## Crystals that contain magnesium: band gaps

Values of band gaps were computed with PBE in GPAW for 9 crystals that contain magnesium. They are listed below. The geometries were taken from earlier relaxations with r2SCAN. The mean atomic mass given in the table is obtained from the formula, not from the calculations. Not all of these crystals are necessarily possible to make, and this is not shown by calculations of this kind. Some exist only on paper.

```
crystal      structure  mean atomic mass (u)  band gap (eV)
MgCd2CuS4         P3m1                  55.1          0.000
Mg3PtTe2Se2       Pmmm                  85.1          0.000
MgCdHg8Se10       P3m1                 126.6          0.000
MgCd2Se3        Cmc2_1                  81.0          1.196
MgCd2Te3        Cmc2_1                 105.3          1.211
MgCd2S3         Cmc2_1                  57.6          1.781
Mg3Al2S6            R3                  29.0          2.918
Mg4Ta2O9         P-3c1                  40.2          4.309
MgF2              Pa-3                  20.8          7.157
```

For most crystals in the table, a larger band gap corresponds to a lower mean atomic mass. MgCd2Te3 has a larger band gap than MgCd2CuS4 (1.211 eV against 0.000 eV), but its mean atomic mass is higher (105.3 u against 55.1 u). Of the crystals in the table, 5 contain cadmium. Their mean band gap is 0.838 eV, while that of the others is 3.596 eV. In the series MgCd2S3 1.781 eV, MgCd2Se3 1.196 eV, MgCd2Te3 1.211 eV, one element is replaced by the next one down its group, but the band gap does not change in one direction throughout.